# Results for crystals that contain aluminium: density and mean nearest-neighbour distance

The following table contains calculated values of the density and mean nearest-neighbour distance for 19 crystals that contain aluminium. The calculations were performed in GPAW 26.7.0 with WC. The values of mean atomic mass were taken from the formulas and are not outputs of the calculations.

| crystal | structure | mean atomic mass (u) | density (g/cm³) | mean nearest-neighbour distance (Å) |
|---|---|---|---|---|
| AlBP2 | P-4m2 | 25 | 2.633 | 2.112 |
| MgAl2S4 | spinel | 30 | 2.614 | 2.415 |
| ZnAlGaO4 | Imma | 32 | 5.345 | 1.943 |
| AlGaPN | R3m | 35 | 3.834 | 2.084 |
| Al4SbP3 | Amm2 | 40 | 2.983 | 2.407 |
| Mn3AlC | Pm-3m | 41 | 6.300 | 2.043 |
| LaAl6 | Pm-3m | 43 | 2.273 | 2.676 |
| V3Al | Pm-3n | 45 | 5.508 | 2.454 |
| Al2GaInP4 | Amm2 | 45 | 3.477 | 2.386 |
| AlGa | Cmcm | 48 | 4.376 | 2.727 |
| AlFe3 | Fm-3m | 49 | 7.024 | 2.463 |
| TiAlCu2 | P4mm | 50 | 6.201 | 2.535 |
| AlGa3AsP3 | Cm | 50 | 3.967 | 2.382 |
| TiAlMo | half-Heusler | 57 | 5.124 | 2.620 |
| Zr2TiAl | P4/mmm | 64 | 5.528 | 2.990 |
| TiTaAl2 | I4/mmm | 71 | 7.318 | 2.805 |
| GaAlSb2 | P-4m2 | 85 | 4.902 | 2.653 |
| GaAlSb2 | R3m | 85 | 4.901 | 2.652 |
| AlGaBi2 | P-4m2 | 129 | 6.702 | 2.745 |

The largest mean nearest-neighbour distance in the table belongs to Zr2TiAl (2.990 Å). The smallest belongs to ZnAlGaO4 (1.943 Å). The data indicate that mean atomic mass and mean nearest-neighbour distance tend to increase together. A higher mean atomic mass is mostly accompanied by a larger mean nearest-neighbour distance. This does not hold for AlGa3AsP3 and LaAl6. The mean atomic mass is 50 u for AlGa3AsP3 and 43 u for LaAl6, whereas the mean nearest-neighbour distance is 2.382 Å for AlGa3AsP3 and 2.676 Å for LaAl6, so that the mean nearest-neighbour distance of AlGa3AsP3 is smaller.